This table collects calculated outward shift of the neighbours, defect formation energy and maximum shift of a host atom for 19 aluminium vacancies. The calculations used MACE-MPA-0 and were carried out in MACE 0.3.16.

<table>
<tr><th>crystal</th><th>crystal structure</th><th>defect</th><th>mean outward shift of neighbours (Å)</th><th>defect formation energy (eV)</th><th>max. shift of a host atom (Å)</th></tr>
<tr><td>Al3GaO6</td><td>R-3</td><td>Al vacancy (site 1 of 2), cell of 39 atoms</td><td>0.099</td><td>11.9</td><td>0.42</td></tr>
<tr><td>ScAlO3</td><td>R3c</td><td>Al vacancy, cell of 39 atoms</td><td>0.161</td><td>11.5</td><td>0.26</td></tr>
<tr><td>InAlN2</td><td>P3m1</td><td>Al vacancy, cell of 35 atoms</td><td>0.295</td><td>8.0</td><td>0.39</td></tr>
<tr><td>Sc3AlN4</td><td>R-3m</td><td>Al vacancy, cell of 31 atoms</td><td>0.138</td><td>7.0</td><td>0.14</td></tr>
<tr><td>Al2In2AsP3</td><td>Cm</td><td>Al vacancy (next to 4 P), +0.5% biaxial strain in the (001) plane, cell of 31 atoms</td><td>-0.096</td><td>3.7</td><td>0.20</td></tr>
<tr><td>Al4As3P</td><td>P-43m</td><td>Al vacancy, cell of 31 atoms</td><td>-0.224</td><td>3.5</td><td>0.30</td></tr>
<tr><td>AlP</td><td>I-4m2</td><td>Al vacancy, −2% biaxial strain in the (001) plane, cell of 31 atoms</td><td>-0.154</td><td>3.3</td><td>0.16</td></tr>
<tr><td>Al4CoCu2Ir</td><td>Cmm2</td><td>Al vacancy (site 2 of 3), cell of 31 atoms</td><td>-0.027</td><td>2.6</td><td>0.10</td></tr>
<tr><td>Al2CdTe4</td><td>I-4</td><td>Al vacancy (site 1 of 2), cell of 34 atoms</td><td>-0.570</td><td>2.4</td><td>0.84</td></tr>
<tr><td>Al2Pt</td><td>antifluorite</td><td>Al vacancy, cell of 47 atoms</td><td>-0.139</td><td>2.2</td><td>0.14</td></tr>
<tr><td>NbAl6W</td><td>C2/m</td><td>Al vacancy (next to 8 Al, 3 Nb and 1 W), cell of 23 atoms</td><td>-0.047</td><td>1.9</td><td>0.13</td></tr>
<tr><td>Al7Sb3As4</td><td>R3m</td><td>Al vacancy (site 2 of 7), cell of 41 atoms</td><td>-0.332</td><td>1.8</td><td>0.39</td></tr>
<tr><td>LuAl8Cu4</td><td>I4/mmm</td><td>Al vacancy (14-fold site), cell of 25 atoms</td><td>-0.021</td><td>0.9</td><td>0.08</td></tr>
<tr><td>Al3CoCu2</td><td>P4/mmm</td><td>Al vacancy (next to 6 Al and 8 Cu), cell of 23 atoms</td><td>-0.070</td><td>0.9</td><td>0.13</td></tr>
<tr><td>Al5Ag2</td><td>R-3m</td><td>Al vacancy (site 2 of 3), cell of 27 atoms</td><td>-0.034</td><td>0.7</td><td>0.08</td></tr>
<tr><td>ZnAl6</td><td>R-3m</td><td>Al vacancy (site 2 of 3), cell of 27 atoms</td><td>-0.035</td><td>0.7</td><td>0.10</td></tr>
<tr><td>BaAl4</td><td>Immm</td><td>Al vacancy (4-fold site), −3% biaxial strain in the (100) plane, cell of 24 atoms</td><td>-0.036</td><td>0.7</td><td>0.19</td></tr>
<tr><td>Al</td><td>hcp</td><td>Al vacancy, cell of 47 atoms</td><td>-0.037</td><td>0.6</td><td>0.04</td></tr>
<tr><td>AlAg</td><td>Pmmn</td><td>Al vacancy, −1.2% biaxial strain in the (010) plane, cell of 31 atoms</td><td>-0.030</td><td>0.4</td><td>0.05</td></tr>
</table>

The Al vacancy in Al3GaO6 shows the highest defect formation energy in the table (11.9 eV). The lowest defect formation energy belongs to the Al vacancy in AlAg (0.4 eV). The defect formation energy mostly increases along with the maximum shift of a host atom, with some exceptions. Compare the Al vacancy in Al7Sb3As4 and the Al vacancy in Sc3AlN4: the maximum shift of a host atom is 0.39 Å for the Al vacancy in Al7Sb3As4 and 0.14 Å for the Al vacancy in Sc3AlN4, so the Al vacancy in Al7Sb3As4 has the larger maximum shift of a host atom. Its defect formation energy is nevertheless lower, at 1.8 eV against 7.0 eV. The comparison of the Al vacancy in BaAl4 with the Al vacancy in Al4CoCu2Ir gives another exception. Although the Al vacancy in BaAl4 has a larger maximum shift of a host atom (0.19 Å versus 0.10 Å), its defect formation energy is lower: 0.7 eV against 2.6 eV for the Al vacancy in Al4CoCu2Ir. For the energies below, the defects are neutral and the pure elements serve as the source and sink of atoms.